### Layer spacing, energy above the bulk and mean nearest-neighbour distance for a set of sheets that contain iodine

Here we compare 16 sheets that contain iodine. For each one the table gives the layer spacing, energy above the bulk and mean nearest-neighbour distance. The values come from PET-OMat-S+D3(BJ) calculations in UPET.

| crystal | form | layer spacing (Å) | energy above the bulk (J/m²) | mean nearest-neighbour distance (Å) |
|---|---|---|---|---|
| Hg3AsSe3SI | 3 layers | 4.847 | 0.452 | 2.53 |
| CrI2 | 2 layers | 6.620 | 0.271 | 2.73 |
| PbI2 | 3 layers | 7.005 | 0.196 | 3.24 |
| CaPb3I8 | 2 layers | 6.956 | 0.198 | 3.18 |
| SnPbI4 | 3 layers | 6.994 | 0.187 | 3.20 |
| ThTe2I2 | 3 layers | 7.136 | 0.304 | 2.99 |
| HfIN | 2 layers | 10.397 | 0.385 | 2.44 |
| InTeI | 2 layers | 6.848 | 0.265 | 2.90 |
| AsI3 | 3 layers | 6.849 | 0.209 | 2.86 |
| As4P3I3 | 4 layers | 7.665 | 0.397 | 2.56 |
| CdI2 | 2 layers | 6.876 | 0.217 | 3.00 |
| TiPbI3Cl3 | 2 layers | 6.197 | 0.191 | 2.59 |
| MgCdI4 | 2 layers | 6.860 | 0.217 | 2.94 |
| Sb2S2IBr | 2 layers | 8.336 | 0.474 | 2.67 |
| LaIO | 2 layers | 9.073 | 0.342 | 2.75 |
| Bi2I5Br | 2 layers | 6.904 | 0.190 | 3.02 |

The table shows a trend. The energy above the bulk is usually lower in crystals whose mean nearest-neighbour distance is larger. TiPbI3Cl3 has a mean nearest-neighbour distance of 2.59 Å and an energy above the bulk of 0.191 J/m². ThTe2I2 has a larger mean nearest-neighbour distance, 2.99 Å. Its energy above the bulk, 0.304 J/m², is nonetheless higher. This pair goes against the trend.

The 4 crystals that contain lead have a mean energy above the bulk of 0.193 J/m². The others have a mean of 0.310 J/m². Sb2S2IBr has the highest energy above the bulk in the table, at 0.474 J/m². SnPbI4 has the lowest, at 0.187 J/m².